# Results for crystals of space group P4mm: volume per atom and net spin moment per atom

The 9 crystals of space group P4mm in the following table were each treated with PBE in GPAW, and the table shows the calculated volume per atom and net spin moment per atom.

```
crystal     volume per atom (Å³)  net moment per atom (μB)
FeCo2Pd                   12.440                       1.6
FeCo3Ni3Pt                11.717                       1.3
MnFe2Ni8Pd                11.646                       1.2
Co3Ni3Cu2                 11.214                       0.9
TiFeCoPt                  13.672                       0.8
FeNiPtW                   13.688                       0.8
ZnFeNiSn                  14.483                       0.6
CoNiCuPt                  12.512                       0.6
Cd3CoNi3Ag                15.373                       0.3
```

At the top of the range for volume per atom is Cd3CoNi3Ag, with 15.373 Å³. At the bottom is Co3Ni3Cu2, with 11.214 Å³. The volume per atom and the net spin moment per atom broadly move in opposite directions. A crystal with a larger volume per atom will usually have a smaller net spin moment per atom, though not always. FeCo2Pd and Co3Ni3Cu2 go against this tendency. The volume per atom is larger for FeCo2Pd (12.440 Å³) than for Co3Ni3Cu2 (11.214 Å³), whereas the net spin moment per atom of FeCo2Pd, 1.6 μB, is larger than that of Co3Ni3Cu2, 0.9 μB. Although the volume per atom of FeCo2Pd (12.440 Å³) is almost equal to that of CoNiCuPt (12.512 Å³), their net spin moments per atom differ clearly, at 1.6 μB and 0.6 μB.

These results do not show whether each crystal can be made, and a number of them are purely hypothetical.